### Calculated net spin moment per atom and mean nearest-neighbour distance of films that contain iron

Listed here are 12 films that contain iron together with their net spin moment per atom and mean nearest-neighbour distance, each value having been calculated at the PBEsol level in the unnamed plane-wave code.

| crystal | crystal structure | film | net moment per atom (μB) | mean nearest-neighbour distance (Å) |
|---|---|---|---|---|
| MnFeCo4(001) | – | 8 Å, Mn at the surface | 2.036 | 2.394 |
| Fe3Pt(111) | Cu3Au type | 6.4 Å | 2.215 | 2.577 |
| MnFeP2(010) | Pmn2_1 | 15.5 Å | 0.393 | 2.228 |
| Fe2CoNiB2(110) | Fmm2 | 3.6 Å | 0.952 | 1.960 |
| LiFe6Ge4(0001) | R-3m | 12.7 Å | 0.913 | 2.429 |
| MnFe2Ni9(0001) | P-3m1 | 12.1 Å | 1.209 | 2.442 |
| Fe5Ni2(100) | C2/m | 8.2 Å | 2.009 | 2.390 |
| Fe5Ni4Pt(110) | P4/mmm | 7.2 Å | 1.692 | 2.436 |
| FeCoCu(010) | – | 8 Å, Cu at the surface | 1.407 | 2.378 |
| Fe3NiPdPt(010) | Amm2 | 7.4 Å | 1.685 | 2.480 |
| FeCo(110) | CsCl type | 9.9 Å | 2.216 | 2.387 |
| AlFe(110) | CsCl type | 8.3 Å | 0.676 | 2.473 |

Of all the entries, FeCo(110) shows the largest net spin moment per atom (2.216 μB) and MnFeP2(010) the smallest (0.393 μB). The mean nearest-neighbour distance and the net spin moment per atom show no evident connection across these crystals. For FeCoCu(010) the mean nearest-neighbour distance is 2.378 Å and for FeCo(110) it is 2.387 Å, nearly the same value, but the net spin moment per atom is 1.407 μB for the former and 2.216 μB for the latter. Averaged over the 3 crystals that contain platinum, the net spin moment per atom is 1.864 μB. For the remaining crystals the average is 1.312 μB.